## Crystals of three elements: band gaps

The table lists the band gaps of 14 crystals of three elements, calculated with PW91 in ABINIT. All structures used here had previously been relaxed with PBEsol. Values of the mean atomic mass follow from the composition and were not obtained from the calculations.

\begin{tabular}{lrrr}
\hline
crystal & structure & band gap (eV) & mean atomic mass (u) \\
\hline
YTaO4 & P2/c & 4.08 & 55.64 \\
CsCdF3 & cubic perovskite & 3.35 & 60.46 \\
PbZrO3 & Amm2 & 2.70 & 69.28 \\
ZrTiO4 & I-4m2 & 2.32 & 33.85 \\
HfWO5 & Pmc2\_1 & 2.31 & 63.19 \\
PbZrO3 & P4mm & 2.22 & 69.28 \\
KSbO3 & Fd-3m & 1.51 & 41.77 \\
ZrSO & P4/nmm & 0.72 & 46.43 \\
HgPb3S4 & R-3m & 0.56 & 118.80 \\
CoBiO3 & P4mm & 0.00 & 63.18 \\
CoSbO3 & P4mm & 0.00 & 45.74 \\
HfTi2N3 & P-3m1 & 0.00 & 52.71 \\
TaVN2 & P3m1 & 0.00 & 64.98 \\
Ti3NiSi4 & Pm & 0.00 & 39.33 \\
\hline
\end{tabular}

The values show no clear connection between band gap and mean atomic mass.